The 19 crystals that contain thallium in the table below were treated with PBEsol in the unnamed code, and their calculated longitudinal speed of sound and elastic constant C11 are listed.

```
crystal,structure,longitudinal speed of sound (km/s),C11 (GPa)
Zr2TlC,P6_3/mmc,5.1,264.88
GaTlCu2S4,I-42m,4.5,99.12
TlHO2,Pa-3,4.5,186.84
ScTlS2,P6_3/mmc,4.1,97.16
ZnTlF3,cubic perovskite,4.0,124.00
InTlS2,P6_3/mmc,3.6,89.24
ZnTlAsSe,R3m,3.5,87.20
TlCd2AgSe4,I-42m,3.3,60.89
TlBiS2,P6_3/mmc,3.2,75.34
TlAgSe2,I-42d,3.1,58.57
TlCuTe2,I-42d,3.1,59.44
Tl2CuAgTe4,I-4,3.0,53.84
TlAgHg2Te4,I-42m,2.8,51.42
GaTlTe2,I4/mcm,2.6,42.62
InTlTe2,I4/mcm,2.5,40.30
Tl2HgSiTe4,I-42m,2.3,36.59
Tl2TeS4,I4/m,2.3,38.54
Tl3SbSe3,R3m,2.1,36.78
Tl3BiSe3,R3m,2.0,38.51
```

Of the crystals considered, Zr2TlC has the highest elastic constant C11, at 264.88 GPa, whereas Tl2HgSiTe4, at 36.59 GPa, has the lowest. A higher longitudinal speed of sound is, on the whole, accompanied by a higher elastic constant C11. Tl2HgSiTe4 and Tl3BiSe3 depart from this pattern: with 2.3 km/s against 2.0 km/s, Tl2HgSiTe4 has the higher longitudinal speed of sound, yet its elastic constant C11 of 36.59 GPa is lower than the 38.51 GPa found for Tl3BiSe3. Crystals that contain tellurium, of which there are 7, show a mean elastic constant C11 of 46.11 GPa, against 101.54 GPa for the rest of the table.